We report the maximum gap near the Fermi level, outward shift of the neighbours and maximum shift of a host atom of 14 tellurium vacancies. The values were obtained from r2SCAN calculations in VASP.

| crystal | crystal structure | defect | max. gap near the Fermi level (eV) | mean outward shift of neighbours (Å) | max. shift of a host atom (Å) |
|---|---|---|---|---|---|
| Ge4Te3Se | Cm | Te vacancy (site 2 of 2), cell of 23 atoms | 0.4 | -0.4 | 2.05 |
| Ge3Sb2Te3Se3 | Cm | Te vacancy (next to 2 Ge and 3 Sb), cell of 32 atoms | 0.3 | -0.3 | 1.35 |
| Zn4Te3Se | Amm2 | Te vacancy (site 2 of 2), cell of 31 atoms | 1.2 | -0.2 | 1.27 |
| As2Te3 | – | Te vacancy (site 2 of 2), sheet, cell of 29 atoms | 1.3 | -0.4 | 1.20 |
| Zn4Te2SeS | P3m1 | Te vacancy (site 2 of 2), cell of 31 atoms | 1.2 | -0.1 | 1.09 |
| ZnCd4Te5 | R3m | Te vacancy (site 1 of 5), cell of 29 atoms | 1.2 | -0.4 | 0.84 |
| MgCd4Te2Se3 | Cm | Te vacancy (next to 4 Cd), cell of 29 atoms | 1.6 | -0.4 | 0.80 |
| ZnCd3Te4 | P-43m | Te vacancy, cell of 31 atoms | 1.6 | -0.4 | 0.78 |
| Zn6Te5Se | P31m | Te vacancy (site 1 of 2), cell of 35 atoms | 1.4 | -0.3 | 0.76 |
| Sn3Te2S | P-3m1 | Te vacancy, cell of 23 atoms | 0.3 | -0.2 | 0.55 |
| SnPb4Te3Se2 | R3m | Te vacancy (site 3 of 3), cell of 29 atoms | 0.7 | -0.2 | 0.53 |
| Li2Cu2TeSe | P4mm | Te vacancy, cell of 23 atoms | 1.1 | -0.1 | 0.29 |
| Pb3TeSe2 | Immm | Te vacancy, cell of 29 atoms | 0.5 | -0.1 | 0.25 |
| SrTe | rock salt | Te vacancy, cell of 31 atoms | 1.8 | 0.0 | 0.05 |

The data give no clear sign that the maximum shift of a host atom depends on the maximum gap near the Fermi level.